### Overview of band gap, elastic constant C11, elastic constant C12 and shear modulus in crystals that contain selenium

The table below lists the band gap, elastic constant C11, elastic constant C12 and shear modulus of 8 crystals that contain selenium, all calculated with r2SCAN in the unnamed code.

```
crystal     structure  band gap (eV)  C11 (GPa)  C12 (GPa)  shear modulus (GPa)
Sn3PbSe4        Pm-3m          0.000     133.21       14.1                   30
CaSn3Se4        Pm-3m          0.000     129.82       14.6                   30
Ge3SeS2         P-3m1          0.000     129.35       26.6                   51
PdSe2            Pa-3          0.000     100.01       87.6                   15
BaSe        rock salt          2.387      88.08       14.0                   23
ZnAg2SiSe4        I-4          1.399      77.35       50.8                   16
CaInAsSe          R3m          0.733      66.19       31.7                    7
Cu2Se           Pn-3m          1.915      59.43       58.0                    1
```

As a rule of thumb for this set, the higher the elastic constant C11, the smaller the band gap, with some exceptions. One exception is BaSe. Its elastic constant C11 is higher than that of CaInAsSe (88.08 GPa against 66.19 GPa), yet its band gap is larger (2.387 eV against 0.733 eV).